# Densities of states near the Fermi level computed for crystals of space group C2/m that contain tin

Calculations with revPBE in FLEUR give the densities of states near the Fermi level of the 6 crystals of space group C2/m that contain tin shown in the table. The geometries used here come from an earlier relaxation with PBEsol. The mean atomic mass is not a result of the calculations. It follows directly from the chemical formula.

```json
[
  {"crystal": "Ag3AuSn4", "mean atomic mass (u)": 124.4, "DOS within 0.2 eV of the Fermi level (states/eV per atom)": 0.4},
  {"crystal": "Cu3AuSn4", "mean atomic mass (u)": 107.8, "DOS within 0.2 eV of the Fermi level (states/eV per atom)": 0.3},
  {"crystal": "AuPd3Sn4", "mean atomic mass (u)": 123.9, "DOS within 0.2 eV of the Fermi level (states/eV per atom)": 0.4},
  {"crystal": "Ni3Sn4", "mean atomic mass (u)": 93.0, "DOS within 0.2 eV of the Fermi level (states/eV per atom)": 0.4},
  {"crystal": "Co3AuSn4", "mean atomic mass (u)": 106.1, "DOS within 0.2 eV of the Fermi level (states/eV per atom)": 0.6},
  {"crystal": "In2Sn", "mean atomic mass (u)": 116.1, "DOS within 0.2 eV of the Fermi level (states/eV per atom)": 0.5}
]
```

Within this set, the mean atomic mass does not follow the density of states near the Fermi level in any clear way. The highest density of states near the Fermi level in the table belongs to Co3AuSn4, with 0.6 states/eV per atom. The lowest belongs to Cu3AuSn4, with 0.3 states/eV per atom.